Computed minimum direct gaps of crystals of four elements

VASP calculations at the HSE06 level provide the minimum direct gaps listed here for 11 crystals of four elements. The crystal structures had been relaxed with PBEsol before these calculations. The mean atomic mass is not a calculated result but follows from the formula.

| crystal | structure | mean atomic mass (u) | minimum direct gap (eV) |
|---|---|---|---|
| AlCuSi2O6 | C2/c | 24.3 | 4.475 |
| Al6SbAs3P2 | Cm | 47.5 | 1.817 |
| HfTiPb2O6 | Pmm2 | 73.7 | 3.630 |
| NaLiAu2Se2 | P4mm | 97.0 | 0.200 |
| LiAgH2O2 | Pma2 | 24.8 | 3.408 |
| Cs2GaAgCl6 | Fm-3m | 65.6 | 2.150 |
| LaTaPb2O6 | I4/m | 83.0 | 2.959 |
| SiGeSnO6 | P2 | 35.0 | 4.759 |
| CdSiH2O4 | Pm | 25.8 | 4.435 |
| ScAlBi2O6 | R3 | 58.6 | 4.538 |
| MgCdHgSe3 | P3m1 | 95.7 | 1.183 |

With 4.759 eV, SiGeSnO6 has the largest minimum direct gap listed, while NaLiAu2Se2 has the smallest at 0.200 eV. Where the mean atomic mass is higher, the minimum direct gap tends to be smaller. ScAlBi2O6 and LiAgH2O2 go against this tendency. The mean atomic mass of ScAlBi2O6 is higher (58.6 u against 24.8 u), but its minimum direct gap is larger (4.538 eV against 3.408 eV). Minimum direct gap averages 4.029 eV among the 7 crystals that contain oxygen and 1.337 eV among the others. As with all such calculations, the results say nothing about whether every crystal here can be made, and some are only on paper.